### Comparing mean nearest-neighbour distance and surface energy across films that contain oxygen

For this part of the report we calculated the mean nearest-neighbour distance and surface energy of 14 films that contain oxygen using PET-OMAD-S in UPET, and the results are collected in the table.

```
crystal,crystal structure,film,mean nearest-neighbour distance (Å),surface energy (J/m²)
CuBiTeO(100),P4/nmm,10.0 Å,2.367,0.447
In2CO(11-20),P-6m2,3.9 Å,2.151,0.787
SnPbO2(11-20),R3m,3.8 Å,2.143,-0.062
HfO2(100),Pca2_1,10.4 Å,1.993,1.482
Ta2O5(010),Pmmn,19.5 Å,1.931,0.763
ScTaO4(001),P2/c,7.7 Å,1.923,1.511
ZrTiO4(010),P2_12_12,12.8 Å,1.908,1.212
BaSeO3(010),P2_1/m,11.3 Å,1.897,0.466
MgZn3O4(010),Amm2,3.9 Å,1.897,2.871
AlCuO2(10-10),P6_3/mmc,12.3 Å,1.853,1.037
CuRhO2(11-20),R-3m,9.2 Å,1.853,1.423
Cu2O(111),Pn-3m,9.8 Å,1.824,0.849
Al2O3(100),C2/m,17.2 Å,1.791,0.732
GeO2(0001),P3_121,7.5 Å,1.758,0.868
```

The surface energy and the mean nearest-neighbour distance do not seem to be connected in any clear way here. Looking at the mean nearest-neighbour distance, the two ends are CuBiTeO(100) (2.367 Å) and GeO2(0001) (1.758 Å).